The distance to the site's neighbours and substitution energy of 16 point defects in crystals that contain sulfur are given below. Each value is a calculated result. The calculations used MACE-MPA-0+D3(BJ) in MACE.

```json
[
  {"crystal": "Sn2SeS3", "crystal structure": "P3m1", "defect": "I-doped, cell of 24 atoms", "mean distance to neighbours (Å)": 3.047, "substitution energy (eV)": 0.2},
  {"crystal": "W2Mo2SeS7", "crystal structure": "P3m1", "defect": "Bi-doped, cell of 48 atoms", "mean distance to neighbours (Å)": 2.859, "substitution energy (eV)": 1.6},
  {"crystal": "GaIn3Se3S", "crystal structure": "P3m1", "defect": "Pb-doped, +3% biaxial strain in the (0001) plane, cell of 32 atoms", "mean distance to neighbours (Å)": 2.791, "substitution energy (eV)": 0.9},
  {"crystal": "Mo2TeSe2S", "crystal structure": "P3m1", "defect": "Sb-doped, cell of 24 atoms", "mean distance to neighbours (Å)": 2.772, "substitution energy (eV)": 0.5},
  {"crystal": "SnS2", "crystal structure": "CdI2 type", "defect": "Sb-doped, −2.4% biaxial strain in the (0001) plane, cell of 27 atoms", "mean distance to neighbours (Å)": 2.563, "substitution energy (eV)": 0.9},
  {"crystal": "MoSeS", "crystal structure": "Cm", "defect": "As-doped, cell of 24 atoms", "mean distance to neighbours (Å)": 2.541, "substitution energy (eV)": 1.7},
  {"crystal": "ZrHf3Se3S5", "crystal structure": "Pm", "defect": "P-doped, cell of 24 atoms", "mean distance to neighbours (Å)": 2.527, "substitution energy (eV)": 2.3},
  {"crystal": "WS2", "crystal structure": "P6_3/mmc", "defect": "Au-doped, cell of 24 atoms", "mean distance to neighbours (Å)": 2.513, "substitution energy (eV)": 5.1},
  {"crystal": "In6TeSe3S2", "crystal structure": "–", "defect": "P-doped, sheet, cell of 36 atoms", "mean distance to neighbours (Å)": 2.507, "substitution energy (eV)": 1.7},
  {"crystal": "Ga4Te3S", "crystal structure": "Cm", "defect": "Fe-doped, cell of 32 atoms", "mean distance to neighbours (Å)": 2.506, "substitution energy (eV)": 1.8},
  {"crystal": "GaIn5S6", "crystal structure": "–", "defect": "Zn-doped, sheet, cell of 36 atoms", "mean distance to neighbours (Å)": 2.422, "substitution energy (eV)": 0.4},
  {"crystal": "Mo2TeSeS2", "crystal structure": "P3m1", "defect": "P-doped, cell of 24 atoms", "mean distance to neighbours (Å)": 2.420, "substitution energy (eV)": 1.2},
  {"crystal": "Mo4Se3S5", "crystal structure": "P3m1", "defect": "P-doped, cell of 36 atoms", "mean distance to neighbours (Å)": 2.410, "substitution energy (eV)": 1.6},
  {"crystal": "MoTeS", "crystal structure": "P-3m1", "defect": "P-doped, −0.8% biaxial strain in the (0001) plane, cell of 24 atoms", "mean distance to neighbours (Å)": 2.402, "substitution energy (eV)": 1.2},
  {"crystal": "Cd2SeSO8", "crystal structure": "Pm", "defect": "In-doped, cell of 24 atoms", "mean distance to neighbours (Å)": 2.219, "substitution energy (eV)": -0.3},
  {"crystal": "CuBS2", "crystal structure": "I-42d", "defect": "Cl-doped, cell of 32 atoms", "mean distance to neighbours (Å)": 2.149, "substitution energy (eV)": 0.7}
]
```

Knowing the distance to the site's neighbours does not help to predict the substitution energy for these crystals. The largest distance to the site's neighbours belongs to I-doped Sn2SeS3, with 3.047 Å. The smallest belongs to Cl-doped CuBS2, with 2.149 Å.

Defects are taken as neutral. The reference for exchanged atoms is the pure elements.